Distance to the site's neighbours and change in volume per atom for a set of point defects in crystals that contain cadmium

All entries are calculated values: the distance to the site's neighbours and change in volume per atom of 12 point defects in crystals that contain cadmium, computed with PBEsol using VASP.

\begin{tabular}{lrrrr}
\hline
crystal & crystal structure & defect & mean distance to neighbours (Å) & change in volume (\%) \\
\hline
Cd2Hg3Te5 & R3m & 16.7\% Al & 2.73 & -0.6 \\
Al2CdSnO6 & P-3m1 & Bi-doped, cell of 40 atoms & 2.32 & -1.2 \\
ZnCd3Se4 & P3m1 & 16.7\% Al & 2.50 & -1.1 \\
CdAg & CsCl type & 6.25\% Li & 2.85 & -0.5 \\
Zn2CdHgTe4 & I-4 & In-doped, cell of 32 atoms & 2.91 & 1.1 \\
ZnCdTe2 & P3m1 & 25\% As & 2.52 & -6.7 \\
CdSnB4 & Pmmm & 25\% As & 2.67 & -1.5 \\
Zn2Cd5S7 & R3m & 4.76\% As & 2.57 & 0.5 \\
CdO & zinc blende & 6.25\% Y & 2.14 & 0.6 \\
Tl2CdGeTe4 & I-42m & 12.5\% Pb & 3.48 & -1.6 \\
SrCd2As2 & P-3m1 & Ca-doped, cell of 30 atoms & 3.08 & -1.0 \\
CdSb & Pbca & 6.25\% Al & 2.83 & 0.1 \\
\hline
\end{tabular}

Among these crystals, In-doped Zn2CdHgTe4 has the largest change in volume per atom (1.1 %) and ZnCdTe2 with 25% As the smallest change in volume per atom (-6.7 %). Neither a rising nor a falling trend of the distance to the site's neighbours with the change in volume per atom can be identified in these data.